## Table of mean nearest-neighbour distance, density and formation energy for crystals of space group C2/m that contain platinum

The table below lists the mean nearest-neighbour distance, density and formation energy of 7 crystals of space group C2/m that contain platinum, calculated with PBE in VASP 6.6.1.

```
crystal    mean nearest-neighbour distance (Å)  density (g/cm³)  formation energy (eV/atom)
CrPtO2                                   1.993             10.3                       −1.35
HfPt2SnS8                                2.443              5.9                       −0.61
ZrPt2SnS8                                2.446              5.3                       −0.60
TiPt2SnS8                                2.428              5.2                       −0.54
Zn2Ni3Pt                                 2.565             11.0                       −0.23
Ni2Pt                                    2.514             13.7                       −0.05
PdPt                                     2.773             16.2                       −0.02
```

Values of the density extend from 16.2 g/cm³ in the case of PdPt to 5.2 g/cm³ in the case of TiPt2SnS8. A higher density tends to go with a larger mean nearest-neighbour distance, although the relation is not strict.

Against this tendency, the mean nearest-neighbour distance of CrPtO2 is smaller than that of ZrPt2SnS8, 1.993 Å as opposed to 2.446 Å, even though CrPtO2 has the higher density of the two (10.3 g/cm³ as opposed to 5.3 g/cm³). Along TiPt2SnS8 5.2 g/cm³, ZrPt2SnS8 5.3 g/cm³, HfPt2SnS8 5.9 g/cm³, where a single element is exchanged for the one below it in the periodic table, every step brings an increase in density. Averaged over the 3 crystals that contain sulfur, the density is 5.5 g/cm³. The remaining crystals give a mean of 12.8 g/cm³.